For 16 films with (001) faces, the table gives the band gap and ionisation energy as obtained from r2SCAN calculations carried out with VASP.

| crystal | crystal structure | film | band gap (eV) | ionisation energy (eV) |
|---|---|---|---|---|
| PbTe(001) | rock salt | 19.3 Å | 1.322 | 4.78 |
| Al4GeO8(001) | C2/m | 15.1 Å | 2.777 | 6.87 |
| SnS2(001) | Fd-3m | 5.2 Å | 1.620 | 6.16 |
| ZrO2(001) | P2_1/c | 7.8 Å | 4.305 | 7.43 |
| CaZnF4(001) | I4_1/a | 5.5 Å | 5.825 | 8.51 |
| Na3SbS4(001) | I-43m | 17.8 Å | 2.502 | 6.47 |
| HfSnO4(001) | P2_1/c | 8.0 Å | 2.971 | 6.85 |
| SiO2(001) | rutile | 12.1 Å | 3.321 | 6.95 |
| TiO2(001) | Pbcn | 7.3 Å | 2.506 | 6.96 |
| CdO(001) | rock salt | 4.7 Å | 0.393 | 5.04 |
| Li2TiF6(001) | P4_2/mnm | 18.1 Å | 5.144 | 8.80 |
| KSbS2(001) | C2/c | 11.7 Å | 1.645 | 4.87 |
| MgZnO2(001) | I4_1/amd | 4.3 Å | 1.772 | 4.66 |
| TaNO(001) | C2/m | 19.2 Å | 2.079 | 6.28 |
| YSc2N3(001) | Cmcm | 7.0 Å | 0.770 | 3.41 |
| CsAgCl2(001) | Cmcm | 5.5 Å | 3.422 | 5.66 |

As a rule, though not always, a crystal with a higher ionisation energy also has a larger band gap. TiO2(001) and CsAgCl2(001) show that the rule can fail. The ionisation energy is higher for TiO2(001) (6.96 eV) than for CsAgCl2(001) (5.66 eV), whereas the band gap is smaller for TiO2(001) (2.506 eV) than for CsAgCl2(001) (3.422 eV). Of the crystals listed, CaZnF4(001) has the largest band gap, 5.825 eV, and CdO(001) the smallest, 0.393 eV.